## Calculated minimum direct gaps of crystals that contain silicon

Using Quantum ESPRESSO at the PBE level, I obtained the minimum direct gaps for 15 crystals that contain silicon, as tabulated below. For the crystal structures, I relied on a prior relaxation performed with PBEsol. The mean atomic mass in the table is not a result of the calculations but follows directly from each formula.

```
crystal	structure	mean atomic mass (u)	minimum direct gap (eV)
Si7Ge	P3m1	33.7	0.858
Hf3Si3N8	R3	52.3	2.875
CdCu2SiSe4	I-4	72.9	0.472
SiO2	P6_222	20.0	5.831
Si7C	I-42m	26.1	0.357
SiO2	P6_322	20.0	5.558
Si7Ge	R3m	33.7	1.315
Y2Si2O7	P2_1/m	31.5	5.470
HfSiC2	P6_3mc	57.6	1.077
SiO2	C2	20.0	5.729
HfSiC2	R3m	57.6	1.277
Li2SiO3	Cmc2_1	15.0	5.638
MgSiO3	R3c	20.1	5.574
SiO2	P2_1	20.0	5.632
Na2SiO3	Cmc2_1	20.3	4.320
```

In general, the mean atomic mass is lower where the minimum direct gap is larger, although the trend is not strict. An exception is found for Hf3Si3N8 and Si7C: the minimum direct gap of Hf3Si3N8 is larger (2.875 eV against 0.357 eV), yet its mean atomic mass is higher (52.3 u against 26.1 u). SiO2 (P6_222) and Li2SiO3 form a further counterexample. Here SiO2 (P6_222) has the larger minimum direct gap, 5.831 eV compared with 5.638 eV for Li2SiO3, whereas its mean atomic mass, 20.0 u, is higher than the 15.0 u found for Li2SiO3.